## Computed substitution energy and distance to the site's neighbours of point defects in crystals that contain sulfur

The table lists the substitution energy and distance to the site's neighbours of 11 point defects in crystals that contain sulfur, which we calculate with PBE+D3(BJ) in VASP.

```
crystal     crystal structure                      defect  substitution energy (eV)  mean distance to neighbours (Å)
WMoTe2S2                 P3m1  As-doped, cell of 24 atoms                     0.414                             2.57
WMoSeS3                  P3m1  Ta-doped, cell of 24 atoms                    -0.648                             2.44
W4TeS7                   P3m1  Cl-doped, cell of 36 atoms                     1.747                             2.54
Pt2TeSeS2                P3m1  Cl-doped, cell of 24 atoms                     0.467                             2.58
WMo2Se3S3                  Cm  Br-doped, cell of 27 atoms                     1.132                             2.61
Mo4TeSe3S4               P3m1  Bi-doped, cell of 36 atoms                     4.432                             2.92
HfTeS                   P-6m2  Se-doped, cell of 24 atoms                     0.409                             2.72
ZrTiSe2S2                  Pm  Cl-doped, cell of 24 atoms                    -0.462                             2.64
TaWS4                   P-6m2  Fe-doped, cell of 24 atoms                     2.588                             2.34
Al2SeS                  P-6m2  Hg-doped, cell of 32 atoms                     1.792                             2.59
Pt2TeSe2S                P3m1   P-doped, cell of 24 atoms                     0.133                             2.47
```

The substitution energy does not follow the distance to the site's neighbours in any clear way across these crystals. The largest value of the substitution energy belongs to Bi-doped Mo4TeSe3S4 (4.432 eV) and the smallest to Ta-doped WMoSeS3 (-0.648 eV).